**Computed formation energy and density of states near the Fermi level of selected crystals that contain iron**

For 9 crystals that contain iron, the formation energy and density of states near the Fermi level were calculated in VASP with r2SCAN. The results are tabulated here. Mean atomic mass: from the formula, not computed.

| crystal | mean atomic mass (u) | formation energy (eV/atom) | DOS within 0.2 eV of the Fermi level (states/eV per atom) |
|---|---|---|---|
| FeCoNi (I4mm) | 58 | −0.044 | 0.7 |
| ZrNbFe2 (Amm2) | 74 | 0.246 | 1.0 |
| Al5Fe3 (P4/mmm) | 38 | −0.233 | 0.5 |
| AlFe6SnC2 (Fm-3m) | 50 | 0.092 | 0.7 |
| Fe2Se3 (R-3c) | 70 | −0.140 | 0.5 |
| FeCo3Ni3 (R3m) | 58 | 0.004 | 0.9 |
| Fe3Ge (P6_3/mmc) | 60 | −0.054 | 0.5 |
| MnFeCo3Ni3 (P-4m2) | 58 | −0.093 | 0.6 |
| FeHSeO (Pm) | 38 | −0.725 | 0.2 |

In most cases, the density of states near the Fermi level is higher where the formation energy is higher. AlFe6SnC2 has a higher formation energy than FeCo3Ni3 (0.092 eV/atom against 0.004 eV/atom). Its density of states near the Fermi level is nevertheless lower: 0.7 states/eV per atom against 0.9 states/eV per atom. ZrNbFe2 has the highest density of states near the Fermi level in the table (1.0 states/eV per atom), and FeHSeO has the lowest density of states near the Fermi level (0.2 states/eV per atom).